### Maximum atomic spin moment and maximum gap near the Fermi level of point defects in crystals that contain potassium

This table gives calculated values of the maximum atomic spin moment and maximum gap near the Fermi level for 8 point defects in crystals that contain potassium. All calculations were carried out with HSE06 in the unnamed code. Each crystal structure was first relaxed with r2SCAN, and the calculations were then performed on the relaxed structures.

```
crystal,crystal structure,defect,max. spin moment of an atom (μB),max. gap near the Fermi level (eV)
K2NbSbO6,Pmm2,"Sb vacancy, cell of 39 atoms",0.774,1.11
K2MnS2,Ibam,12.5% As,4.287,1.40
KSn2Cl5,I4/mcm,25% In,0.275,1.63
KNbO3,P4mm,"K vacancy, cell of 29 atoms",0.159,2.31
KBi2SbO6,R3,"K vacancy, cell of 39 atoms",0.146,2.48
KLi4NbO5,P-1,"Li-on-Nb antisite, cell of 44 atoms",0.760,2.65
K3TaO8,I-42m,"K vacancy (4-fold site), cell of 23 atoms",0.105,4.72
KBe2BO3F2,R32,"K vacancy, cell of 35 atoms",0.139,8.07
```

On the whole, the maximum gap near the Fermi level is smaller where the maximum atomic spin moment is larger. The Li-on-Nb antisite in KLi4NbO5 and the K vacancy in KNbO3 go against this tendency. The maximum atomic spin moment is larger for the Li-on-Nb antisite in KLi4NbO5 (0.760 μB) than for the K vacancy in KNbO3 (0.159 μB), whereas the maximum gap near the Fermi level of the Li-on-Nb antisite in KLi4NbO5, 2.65 eV, is larger than that of the K vacancy in KNbO3, 2.31 eV.